## Calculated maximum atomic spin moment and distance to the site's neighbours of germanium-doped crystals

I used VASP with PBEsol to calculate the maximum atomic spin moment and distance to the site's neighbours of 6 germanium-doped crystals. The table collects the results.

| crystal | crystal structure | defect | max. spin moment of an atom (μB) | mean distance to neighbours (Å) |
|---|---|---|---|---|
| MnCuSb | I-4m2 | Ge-doped, cell of 24 atoms | 3.809 | 2.499 |
| LiFeAs | P4/nmm | Ge-doped, cell of 24 atoms | 1.111 | 2.346 |
| AlBO3 | R-3c | Ge-doped, cell of 40 atoms | 0.372 | 1.785 |
| CsRbLiInCl6 | F-43m | Ge-doped, cell of 40 atoms | 0.271 | 2.458 |
| YAl5N6 | P3m1 | Ge-doped, cell of 36 atoms | 0.149 | 1.895 |
| YVO4 | I4_1/amd | Ge-doped, cell of 36 atoms | 0.143 | 1.756 |

Where the distance to the site's neighbours is larger, the maximum atomic spin moment tends to be larger too. The tendency does not hold for Ge-doped CsRbLiInCl6 and Ge-doped LiFeAs. The distance to the site's neighbours of Ge-doped CsRbLiInCl6 is larger (2.458 Å against 2.346 Å), but its maximum atomic spin moment (0.271 μB) is smaller than that of Ge-doped LiFeAs (1.111 μB).